**The formation energy, mean nearest-neighbour distance and density of crystals of space group F222 that contain germanium**

The table below gives the formation energy, mean nearest-neighbour distance and density of 11 crystals of space group F222 that contain germanium, calculated with PBEsol in VASP. Mean atomic masses are taken from the formulae and do not come from the calculations.

```
crystal     mean atomic mass (u)  formation energy (eV/atom)  mean nearest-neighbour distance (Å)  density (g/cm³)
Sr10Si3Ge3                    74                     −0.5050                                 3.08              3.9
GeSn                          96                      0.0955                                 2.79              7.0
LaVGe4                        80                     −0.0678                                 2.76              7.0
ScNbGe4                       71                     −0.4897                                 2.67              7.1
ZrVGe4                        72                     −0.3883                                 2.64              7.5
HfTiSi2Ge2                    71                     −0.5470                                 2.62              7.6
LaFePdGe2                     89                     −0.6726                                 2.61              8.2
MoSiGe                        66                     −0.3012                                 2.59              7.7
TiSiGe                        50                     −0.5715                                 2.57              5.6
TiMoSi2Ge2                    58                     −0.4577                                 2.54              6.7
VSiGe                         51                     −0.3649                                 2.50              6.3
```

The highest formation energy in the table belongs to GeSn, at 0.0955 eV/atom, and the lowest to LaFePdGe2, at −0.6726 eV/atom. There is no evident connection here between mean atomic mass and formation energy.